Summary of computed band gap, ionisation energy, electron affinity and surface energy for films that contain arsenic

The table lists the band gap, ionisation energy, electron affinity and surface energy of 10 films that contain arsenic, calculated with r2SCAN in the unnamed code.

```
crystal            crystal structure    film  band gap (eV)  ionisation energy (eV)  electron affinity (eV)  surface energy (J/m²)
BAs(110)                 zinc blende  15.3 Å           0.53                   5.276                   4.751                    1.6
Ga3As2P(100)                    Imm2   5.9 Å           0.57                   5.381                   4.815                    0.8
In2BAs3(100)                    Imm2   7.8 Å           0.80                   5.008                   4.207                    0.4
BaCd2As2(10-11)                P-3m1   6.9 Å           0.85                   4.344                   3.496                    0.7
RbPb2AsBr2(11-20)              P-6m2   8.6 Å           1.04                   4.212                   3.168                    0.3
KAg2AsO4(100)                  I-42m   5.9 Å           1.33                   5.524                   4.198                    0.4
Al6As5P(010)                      Cm  12.1 Å           1.42                   5.670                   4.250                    0.9
In3AsP2(100)                    Imm2   8.4 Å           1.46                   5.348                   3.886                    0.7
SrMg2As2(10-11)                P-3m1  13.5 Å           1.84                   3.950                   2.111                    0.6
In2AsP(110)                    I-42d   4.3 Å           2.00                   5.465                   3.469                    0.5
```

With 4.815 eV, Ga3As2P(100) showed the largest electron affinity of all entries. At the other end, the electron affinity of SrMg2As2(10-11) was 2.111 eV. The electron affinity tended to be smaller where the band gap was larger, with some exceptions. An exception was Al6As5P(010), whose band gap of 1.42 eV exceeded the 0.85 eV of BaCd2As2(10-11), while its electron affinity of 4.250 eV was larger than the 3.496 eV of BaCd2As2(10-11). In3AsP2(100) and RbPb2AsBr2(11-20) were also an exception: In3AsP2(100) had the larger band gap (1.46 eV against 1.04 eV), yet its electron affinity was larger than that of RbPb2AsBr2(11-20) (3.886 eV against 3.168 eV).